### Results for films that contain tellurium: electron affinity, mean nearest-neighbour distance and minimum direct gap

For 15 films that contain tellurium, the table gives the electron affinity, mean nearest-neighbour distance and minimum direct gap as calculated with PBE in VASP.

```
crystal,crystal structure,film,electron affinity (eV),mean nearest-neighbour distance (Å),minimum direct gap (eV)
LaSbTe(100),P4/nmm,8.8 Å,4.24,3.073,0.224
MgTe(10-10),NiAs type,14.7 Å,4.42,2.945,1.486
Bi3SbTe5Se(010),Cm,8.6 Å,4.10,2.834,0.993
Cd2HgTe3(100),I-4m2,9.4 Å,4.17,2.817,1.026
CdTe(10-10),P3_221,13.3 Å,3.52,2.773,1.109
Te5Se(100),P2,5.8 Å,4.70,2.770,0.757
AgInTe2(100),P-42_1m,14.7 Å,4.27,2.734,0.836
MgZnCdTe3(11-20),P3m1,6.8 Å,3.59,2.718,1.810
CdPbTeSe(11-20),R3m,4.4 Å,3.22,2.706,2.182
ZnCdTe2(11-20),R3m,9.0 Å,3.78,2.688,1.516
MgZnTe2(11-20),P3m1,13.4 Å,3.63,2.686,1.888
Zn2CdTe3(11-20),P3m1,6.7 Å,3.65,2.666,1.627
Zn4CdTe4S(100),Imm2,6.5 Å,3.66,2.529,1.745
MgCd4TeS4(100),I-4m2,6.4 Å,4.04,2.527,1.079
Zn2TeSe(11-20),P3m1,4.2 Å,3.14,2.453,2.648
```

In most cases, where the electron affinity is larger, the minimum direct gap is smaller. MgTe(10-10) and Bi3SbTe5Se(010) go against this tendency: MgTe(10-10) has the larger electron affinity of the two (4.42 eV against 4.10 eV), yet its minimum direct gap, 1.486 eV, is larger than that of Bi3SbTe5Se(010), 0.993 eV. Zn4CdTe4S(100) and CdTe(10-10) form a second exception: Zn4CdTe4S(100) has the larger electron affinity (3.66 eV against 3.52 eV), yet its minimum direct gap is larger (1.745 eV against 1.109 eV). Among the crystals, 6 contain zinc. Their electron affinities average 3.58 eV, those of the others 4.08 eV.